I computed distance to the site's neighbours, substitution energy and change in volume per atom for 20 antimony-doped crystals with PBEsol, using GPAW. The results are in the table.

| crystal | crystal structure | defect | mean distance to neighbours (Å) | substitution energy (eV) | change in volume (%) |
|---|---|---|---|---|---|
| PbSnS2 | Pmmm | Sb-doped, cell of 24 atoms | 3.00 | 1.54 | 1.64 |
| Ge2TeS | Cm | Sb-doped, cell of 36 atoms | 2.97 | 0.63 | 1.16 |
| Mg2Cd4Te3Se3 | P3m1 | Sb-doped, cell of 36 atoms | 2.91 | 2.18 | 1.35 |
| Ge4TeSe3 | R3m | Sb-doped, cell of 32 atoms | 2.81 | 0.61 | -0.96 |
| Li2CdPd | Heusler | Sb-doped, cell of 32 atoms | 2.75 | -0.19 | 2.79 |
| PbF2 | fluorite | Sb-doped, cell of 24 atoms | 2.74 | 2.50 | 2.65 |
| Cd3Hg3Te4S2 | Pm | Sb-doped, cell of 24 atoms | 2.73 | 1.19 | -0.58 |
| SiGe3 | P6_3mc | Sb-doped, cell of 32 atoms | 2.63 | 0.68 | 2.14 |
| GaCu2Bi | P-6m2 | Sb-doped, cell of 32 atoms | 2.61 | -0.38 | -0.76 |
| GaAlAs2 | R3m | Sb-doped, cell of 28 atoms | 2.60 | 0.57 | 1.61 |
| SiGe | P3m1 | Sb-doped, cell of 24 atoms | 2.60 | 0.90 | 2.02 |
| Si7Ge9 | P3m1 | Sb-doped, cell of 48 atoms | 2.60 | 0.90 | 1.07 |
| Si7Ge | P2_1/m | Sb-doped, cell of 32 atoms | 2.57 | 0.87 | 1.39 |
| Al4AsP3 | R3m | Sb-doped, cell of 32 atoms | 2.56 | 1.08 | 1.56 |
| Si11Ge | P3m1 | Sb-doped, cell of 48 atoms | 2.55 | 0.90 | 0.79 |
| Ca3VAs2C | P-6m2 | Sb-doped, cell of 28 atoms | 2.53 | -1.24 | 3.67 |
| CoNi3Si2 | Pmc2_1 | Sb-doped, cell of 24 atoms | 2.51 | 2.11 | 3.54 |
| CaH2 | Pnma | Sb-doped, cell of 24 atoms | 2.48 | 4.52 | -1.31 |
| YFe2Si2 | I4/mmm | Sb-doped, cell of 25 atoms | 2.46 | 1.24 | 2.66 |
| Si8Ge3C5 | P-4 | Sb-doped, cell of 32 atoms | 2.46 | 1.33 | 1.26 |

I find no clear relation between the distance to the site's neighbours and the substitution energy in this table. The 3 crystals that contain arsenic have a mean substitution energy of 0.14 eV. The others average 1.27 eV. The energies assume neutral defects. Atoms added or removed come from or go to the pure elements.